Surface energy, ionisation energy and minimum direct gap of films that contain phosphorus

Below are 9 films that contain phosphorus. The surface energy, ionisation energy and minimum direct gap in the table come from PBE calculations run in VASP.

| crystal | crystal structure | film | surface energy (J/m²) | ionisation energy (eV) | minimum direct gap (eV) |
|---|---|---|---|---|---|
| LiPS3(110) | C2/m | 22.5 Å | 0.04 | 6.426 | 2.0 |
| GaP(11-20) | wurtzite | 3.9 Å | 0.53 | 5.780 | 2.0 |
| Al2Ga2AsP3(010) | Cm | 5.9 Å | 0.72 | 5.618 | 1.1 |
| In3SbP2(11-20) | P3m1 | 4.4 Å | 0.33 | 5.181 | 1.7 |
| AlInAsP(11-20) | R3m | 12.4 Å | 0.51 | 5.101 | 1.2 |
| AlInSbP(11-20) | P3m1 | 8.5 Å | 0.22 | 4.866 | 1.3 |
| BaYbPBr(11-20) | R3m | 6.7 Å | 0.62 | 3.136 | 0.8 |
| K4ZnP2(11-20) | R-3m | 11.3 Å | 0.29 | 2.711 | 0.6 |
| K3P(0001) | P6_3/mmc | 5.1 Å | 0.21 | 2.082 | 0.4 |

There is a tendency for the minimum direct gap to be larger where the ionisation energy is higher. Al2Ga2AsP3(010) and AlInSbP(11-20) go against this: the ionisation energy of Al2Ga2AsP3(010) is higher (5.618 eV against 4.866 eV), yet its minimum direct gap is smaller (1.1 eV against 1.3 eV).